# Calculated effective electron mass and band gap of crystals that contain indium

We calculated the effective electron mass and band gap of 10 crystals that contain indium. The method was r2SCAN, and the program was GPAW 26.7.0. The crystal structures were relaxed beforehand with PBE. The mean atomic mass needs no calculation. The formula fixes it.

```
crystal	mean atomic mass (u)	electron mass (mₑ)	band gap (eV)
InCu7O4 (C2/m)	51.97	0.2	0.7
Al3GaIn2N6 (P31m)	38.70	0.2	1.9
AlGaInN3 (Cc)	42.26	0.2	2.0
Ga3In3AsP5 (P3m1)	65.29	0.1	0.5
AlGa2InO6 (R3)	37.72	0.3	3.1
Li2GaInO4 (P-3m1)	32.80	0.3	2.5
AlGa2InO6 (P-3m1)	37.72	0.3	2.6
YScInN3 (P3m1)	48.45	0.5	1.6
AlGaIn2N4 (Cm)	47.80	0.1	1.1
Be2InN2Cl (P-6m2)	32.72	0.3	1.2
```

Of all crystals here, AlGa2InO6 (R3) has the largest band gap. Its value is 3.1 eV. The smallest band gap belongs to Ga3In3AsP5, with 0.5 eV. In most cases, a crystal with a larger band gap has a lower mean atomic mass. This is a tendency, not a law. Be2InN2Cl and AlGaInN3 are a counterexample. With 2.0 eV against 1.2 eV, AlGaInN3 has the larger band gap. But its mean atomic mass is higher: 42.26 u, against 32.72 u for Be2InN2Cl.